### Gap between filled and empty levels and defect formation energy for a set of point defects in crystals that contain selenium

The table lists 11 point defects in crystals that contain selenium with their gap between filled and empty levels and defect formation energy. We calculate all values with PBE in Quantum ESPRESSO.

| crystal | crystal structure | defect | gap between filled and empty levels (eV) | defect formation energy (eV) |
|---|---|---|---|---|
| BiSbTe2Se | – | Bi vacancy, sheet, cell of 34 atoms | 0.000 | 2.74 |
| GeAsSe | – | Ge vacancy (site 2 of 2), sheet, cell of 23 atoms | 0.763 | 2.24 |
| ZnCdSeS | Pmm2 | Zn vacancy, cell of 31 atoms | 0.000 | 3.56 |
| ZnCd2HgSe4 | P3m1 | Zn vacancy, cell of 31 atoms | 0.000 | 2.90 |
| Mg2BeSeS2 | P3m1 | Mg-on-Be antisite, cell of 24 atoms | 2.588 | -1.42 |
| ZnSe | wurtzite | Zn-on-Se antisite, cell of 36 atoms | 0.000 | 2.84 |
| Zn2SeS | P-4m2 | Se-on-S antisite, +3% biaxial strain in the (001) plane, cell of 32 atoms | 1.274 | 0.15 |
| GaCuSeS | I2_12_12_1 | S-on-Se antisite, cell of 32 atoms | 0.259 | -0.18 |
| SnPb2SeS2 | P3m1 | S-on-Pb antisite (next to 3 S and 3 Se), cell of 24 atoms | 0.291 | 2.25 |
| CdSe | zinc blende | Cd vacancy, cell of 31 atoms | 0.000 | 2.07 |
| Cs5AgSe3 | P-62m | Ag-on-Cs antisite (3-fold site), cell of 27 atoms | 0.906 | 1.64 |

As a rule, a larger gap between filled and empty levels comes with a lower defect formation energy. The rule is a tendency, not a law. The S-on-Se antisite in GaCuSeS has a gap between filled and empty levels of 0.259 eV and a defect formation energy of -0.18 eV. The Ge vacancy in GeAsSe has a larger gap between filled and empty levels, 0.763 eV. Its defect formation energy, 2.24 eV, is nonetheless higher. This pair goes against the trend. The 3 crystals that contain cadmium have a mean gap between filled and empty levels of 0.000 eV. The others have a mean of 0.760 eV. All defects here are neutral, and we take their energies for atoms exchanged with the pure elements.